The surface energy and mean nearest-neighbour distance of 6 films with (100) faces are listed in the table below. All values were calculated with EAM in LAMMPS 22 Jul 2025.

```
crystal,crystal structure,film,surface energy (J/m²),mean nearest-neighbour distance (Å)
FeNi3(100),Pmmn,4.0 Å,1.573,2.422
CoCu(100),C2/m,16.5 Å,1.691,2.502
NiCu(100),C2/m,6.2 Å,1.865,2.478
TiMo(100),Cmmm,7.9 Å,2.017,2.758
ZrTa2(100),I4/mmm,8.4 Å,2.102,2.850
TiMo8(100),I4/mmm,9.4 Å,2.537,2.719
```

- In most cases, the mean nearest-neighbour distance is larger where the surface energy is higher.
- Counter to the trend, NiCu(100) shows a mean nearest-neighbour distance of 2.478 Å, which is smaller than the 2.502 Å found for CoCu(100), even though NiCu(100) has the higher surface energy (1.865 J/m² against 1.691 J/m²).
- The highest surface energy in the table is found for TiMo8(100) (2.537 J/m²), and the lowest surface energy for FeNi3(100) (1.573 J/m²).